The table lists the net spin moment per atom and work function of 9 films with (001) faces. All values were calculated with optB88-vdW in SIESTA. All calculations start from structures that PBEsol had already relaxed.

```
crystal        crystal structure                     film  net moment per atom (μB)  work function (eV)
CoRu(001)                      –  12 Å, Ru at the surface                      0.36               4.939
FeCo4Ru(001)                   –   8 Å, Ru at the surface                      1.44               5.030
MnCo3Ru2(001)                  –  12 Å, Mn at the surface                      0.73               4.486
FeCo2(001)                     –   8 Å, Fe at the surface                      1.92               4.870
FeTe2(001)                  Pnnm                    3.8 Å                      0.54               4.560
Fe2CoPd(001)                Cmcm                    4.0 Å                      2.02               4.636
MnFeCo4(001)                   –   8 Å, Mn at the surface                      2.00               4.694
FeB(001)                    Pnma                    7.9 Å                      0.81               4.842
FeNi2(001)                  P2/m                    6.0 Å                      1.39               4.879
```

Of all crystals listed, Fe2CoPd(001) has the largest net spin moment per atom (2.02 μB). CoRu(001) has the smallest net spin moment per atom (0.36 μB). Knowing the net spin moment per atom of a crystal in this table does not help predict its work function. Of the crystals listed, 3 contain ruthenium. These have a mean net spin moment per atom of 0.84 μB, compared with 1.45 μB for the remainder.